# Crystals of space group Pm: bulk modulus, formation energy and maximum zone-centre phonon frequency without LO shift

The table holds 7 crystals of space group Pm. It lists their bulk modulus, formation energy and maximum zone-centre phonon frequency without LO shift. UPET was used to compute these with PET-OMat-S.

\begin{tabular}{lrrr}
\hline
crystal & bulk modulus (GPa) & formation energy (eV/atom) & max. phonon at Γ, no LO shift (cm⁻¹) \\
\hline
HfTiSiGe & 136.97 & -0.6714 & 363.4 \\
PdIrSiGe & 158.58 & -0.5062 & 376.2 \\
NiIrSiGe & 164.93 & -0.4425 & 412.0 \\
PtIrSiGe & 175.91 & -0.5550 & 387.8 \\
Fe4CoPd & 169.67 & 0.0277 & 287.1 \\
ZrHf2NiSi4 & 126.58 & -0.5810 & 407.1 \\
Cr3Ru3P2 & 219.36 & -0.0701 & 426.5 \\
\hline
\end{tabular}

Crystals with a higher bulk modulus mostly have a higher formation energy as well. This is a tendency, not a strict rule. PtIrSiGe and NiIrSiGe go against this tendency. PtIrSiGe has the higher bulk modulus, 175.91 GPa against 164.93 GPa. Yet its formation energy is lower, -0.5550 eV/atom against -0.4425 eV/atom.

Not all of these crystals are known to be makeable. Calculations like these cannot decide that. Some exist only on paper.